Calculations with VASP 6.6.1 at the r2SCAN+rVV10 level supply the density and formation energy of the 16 crystals of four elements assembled in the table. The mean atomic mass given in the table is not a calculated result but follows directly from the chemical formula. Calculations such as these say nothing about whether all of the crystals can be made, and some remain purely hypothetical.

```
crystal      structure  mean atomic mass (u)  density (g/cm³)  formation energy (eV/atom)
Al4GaInN6         P3m1                  31.4             4.60                      -1.241
AlGaPN             R3m                  35.4             3.82                      -0.533
Al2B4Sb3N3        Amm2                  42.0             4.17                       0.322
Ba2ZrTiO6       P4/mmm                  51.0             6.11                      -3.618
Ba2TiSnO6       P4/mmm                  53.7             6.69                      -3.062
Ba2TiPbO6         P4mm                  62.6             7.27                      -2.770
MoSnSe2S2           Pm                  72.8             5.47                      -0.394
GeSnI2O2          P4mm                  79.5             5.99                      -0.964
GeBi2Sb2S7        P3m1                  79.9             5.47                      -0.354
Mo4Te3Se3S2       P3m1                  89.0             6.80                      -0.610
WMoSn2Se8         Imm2                  95.7             6.86                      -0.308
MoSnTeSe3         P3m1                  96.5             6.40                      -0.296
Ge2BiSbSe5         R3m                  96.8             6.16                      -0.248
ReMoTe2S2         P3m1                 100.2             7.87                      -0.347
V3WTe7Se            Pm                 109.1             7.49                      -0.322
HfMoTe2Se2        P3m1                 114.6             7.50                      -0.709
```

The density spans the range from 3.82 g/cm³ for AlGaPN to 7.87 g/cm³ for ReMoTe2S2. Taken together, the entries show the mean atomic mass growing with the density in most cases, so that a higher density mostly goes with a higher mean atomic mass.

A counterexample is provided by Ba2TiPbO6, whose density is higher than that of Ge2BiSbSe5 (7.27 g/cm³ against 6.16 g/cm³) while its mean atomic mass is lower (62.6 u against 96.8 u). Although its atoms are heavier, Ge2BiSbSe5 is the less dense of the two, because they take up more room, with a volume per atom of 26.08 Å³ against 14.30 Å³ for Ba2TiPbO6. The comparison of Ba2TiSnO6 with GeBi2Sb2S7 also breaks the pattern: with 6.69 g/cm³ against 5.47 g/cm³, Ba2TiSnO6 has the higher density of the two, while its mean atomic mass (53.7 u) is lower than that of GeBi2Sb2S7 (79.9 u). The atoms of GeBi2Sb2S7 are heavier on average than those of Ba2TiSnO6, yet GeBi2Sb2S7 is the less dense crystal. The explanation lies in the volume per atom, which is 24.25 Å³ for GeBi2Sb2S7 and only 13.34 Å³ for Ba2TiSnO6. A mean density of 4.20 g/cm³ is found for the 3 crystals that contain aluminium, whereas the others reach an average of 6.62 g/cm³.